**The minimum optical phonon frequency, mean nearest-neighbour distance and maximum zone-centre phonon frequency without LO shift of crystals that contain ruthenium**

For 16 crystals that contain ruthenium we list here the minimum optical phonon frequency, mean nearest-neighbour distance and maximum zone-centre phonon frequency without LO shift, which were obtained from calculations with MACE-MPA-0, carried out in MACE 0.3.16.

| crystal | min. optical phonon at Γ (cm⁻¹) | mean nearest-neighbour distance (Å) | max. phonon at Γ, no LO shift (cm⁻¹) |
|---|---|---|---|
| NbAlRu2 (Heusler) | 204.0 | 2.6826 | 317 |
| Nb3Co3Ru5Mo (Pmm2) | 40.0 | 2.6646 | 214 |
| NbCo2Ru (P4/mmm) | 94.7 | 2.6429 | 206 |
| LaRu2Ge2 (I4/mmm) | 71.2 | 2.6427 | 254 |
| Fe2PtRu (P4/mmm) | 102.8 | 2.6059 | 199 |
| ErNiRuSi2 (I-4m2) | 107.5 | 2.4970 | 386 |
| Ni2RuSi (Heusler) | 143.4 | 2.4893 | 213 |
| IrRu3Si4 (Pm) | 93.3 | 2.4471 | 402 |
| CoPtRu2Si8 (P4mm) | 67.6 | 2.4012 | 358 |
| Ni2Pt2RuSi4 (P3m1) | 26.6 | 2.3592 | 377 |
| CoRuSi4 (I4_1/amd) | 15.0 | 2.3545 | 383 |
| Co2NiRuSi8 (P4/mmm) | 102.2 | 2.3340 | 366 |
| Ca2RuBiO6 (Fm-3m) | -247.7 | 2.1902 | 676 |
| ZrRuPb2O6 (Fm-3m) | -122.9 | 2.1879 | 756 |
| Sr2RuMoO6 (I4/m) | -42.3 | 2.1370 | 508 |
| CaTiRu2O6 (R32) | -299.6 | 1.9669 | 596 |

Among these crystals the minimum optical phonon frequency is highest for NbAlRu2, at 204.0 cm⁻¹, and lowest for CaTiRu2O6, at -299.6 cm⁻¹. Comparing the minimum optical phonon frequency with the mean nearest-neighbour distance, one finds that the two mostly rise together, a higher minimum optical phonon frequency going with a larger mean nearest-neighbour distance in most of the table. Compare Ni2RuSi and Nb3Co3Ru5Mo. Although the minimum optical phonon frequency of Ni2RuSi is higher (143.4 cm⁻¹ against 40.0 cm⁻¹), its mean nearest-neighbour distance (2.4893 Å) is smaller than the 2.6646 Å of Nb3Co3Ru5Mo. The comparison of ErNiRuSi2 with NbCo2Ru also runs against the trend. With a minimum optical phonon frequency of 107.5 cm⁻¹, ErNiRuSi2 exceeds the 94.7 cm⁻¹ of NbCo2Ru and thus has the higher minimum optical phonon frequency, but its mean nearest-neighbour distance (2.4970 Å) is smaller than the value of 2.6429 Å obtained for NbCo2Ru. Among the 4 crystals that contain oxygen, the minimum optical phonon frequency is -178.1 cm⁻¹ on average, while the remaining crystals give a mean of 89.0 cm⁻¹. Where a phonon frequency in the table carries a negative sign, it denotes an imaginary mode, and such a mode shows that the crystal is not stable in the given structure.